## Computed band gaps for crystals of space group R3c

For this numerical experiment the band gaps of 9 crystals of space group R3c were calculated with PBE, using GPAW 26.7.0, and the results are collected in the following table. All calculations start from crystal structures that had been relaxed beforehand with PBEsol. Unlike the other columns, the mean atomic mass was not calculated but derived from the formula of each crystal. With PBE, calculated band gaps tend to come out smaller than the measured values.

| crystal | mean atomic mass (u) | band gap (eV) |
|---|---|---|
| AlBiSe3 | 94.6 | 0.974 |
| AlBiS3 | 66.4 | 1.373 |
| LiTaS3 | 56.8 | 0.640 |
| MnSnO3 | 44.3 | 0.000 |
| AlBiO3 | 56.8 | 2.840 |
| HfCdO3 | 67.8 | 2.528 |
| Li3SbS3 | 34.1 | 2.467 |
| Ag3SbS3 | 77.4 | 0.469 |
| Au3SbS3 | 115.5 | 0.985 |

No evident connection between the band gap and the mean atomic mass can be read from the table. When one element is exchanged for the next one down its group, as in AlBiO3 2.840 eV, AlBiS3 1.373 eV, AlBiSe3 0.974 eV, the band gap decreases at each step.